# Calculated band gaps for crystals of three elements

This page collects 10 crystals of three elements together with their band gaps, which we calculated with WC using GPAW. Before these calculations, all structures were relaxed with r2SCAN. The mean atomic mass is included for reference and is fixed by the formula, not by any calculation.

```
crystal,structure,mean atomic mass (u),band gap (eV)
Mg2CdBi2,P-3m1,116,0.000
In4Au3Sn,P4mm,146,0.000
InCuSn,I4mm,99,0.000
In4PbTe3,I4/mcm,131,0.000
GePb3C2,P3m1,120,0.000
Mg5CdTe6,Cm,83,1.829
Mg2FeH6,Fm-3m,12,1.851
SnSiO4,R-3m,35,2.815
Al4CO4,Cmc2_1,20,3.833
AlPO4,P6_422,20,5.739
```

There is a general tendency for the band gap to be smaller in crystals whose mean atomic mass is higher, with some exceptions. The tendency does not hold for Al4CO4 and Mg2FeH6. Although the mean atomic mass of Al4CO4 is higher (20 u against 12 u), its band gap is larger than that of Mg2FeH6 (3.833 eV against 1.851 eV). The 3 crystals that contain oxygen have a mean band gap of 4.129 eV, while the others average 0.526 eV.